Point defects in crystals that contain calcium, with calculated maximum gap near the Fermi level, change in volume per atom and distance to the site's neighbours

For 13 point defects in crystals that contain calcium, the maximum gap near the Fermi level, change in volume per atom and distance to the site's neighbours were calculated with PBE, using VASP. The results are given in the following table.

```
crystal     crystal structure                                                               defect  max. gap near the Fermi level (eV)  change in volume (%)  mean distance to neighbours (Å)
Ca3PbF8                 Pm-3m                                            O-doped, cell of 24 atoms                                4.10                 -1.14                           2.6594
CsCaCl3                  Cmmm                       25% Y, −1.5% biaxial strain in the (110) plane                                4.99                  0.16                           2.7060
CaS               zinc blende                                           As-doped, cell of 32 atoms                                2.38                  1.26                           2.9038
Ca2SiCO6                  R32                                           Mg-doped, cell of 40 atoms                                3.73                 -3.04                           2.2022
CaSe                rock salt                                           Cl-doped, cell of 32 atoms                                2.17                 -0.78                           3.0511
CaH2CClO3                C2/m                                           Br-doped, cell of 32 atoms                                3.42                  1.38                           2.2098
CaMn2O4                  Fddd                                           Co-doped, cell of 28 atoms                                0.23                 -0.25                           1.9035
CaMg2S3O12             P6_3/m                                           Li-doped, cell of 36 atoms                                5.70                  0.22                           2.1745
Sr2CaO3                 P-3m1  F-doped, −2.4% biaxial strain in the (0001) plane, cell of 24 atoms                                3.16                  0.16                           2.5781
CaMgF4                 I4_1md                                           Au-doped, cell of 24 atoms                                2.33                  0.06                           2.2993
CaF2                     Pnma                                           Bi-doped, cell of 24 atoms                                4.06                  6.45                           2.5697
CaMgAsBr                 Pmm2                                           Te-doped, cell of 32 atoms                                0.98                  0.92                           2.9552
Ca4Al6O13               I-43m                                            N-doped, cell of 46 atoms                                2.70                  0.99                           2.4449
```

Of all entries, Bi-doped CaF2 has the largest change in volume per atom (6.45 %) and Mg-doped Ca2SiCO6 the smallest (-3.04 %). The values of the maximum gap near the Fermi level and of the change in volume per atom appear unrelated in this table.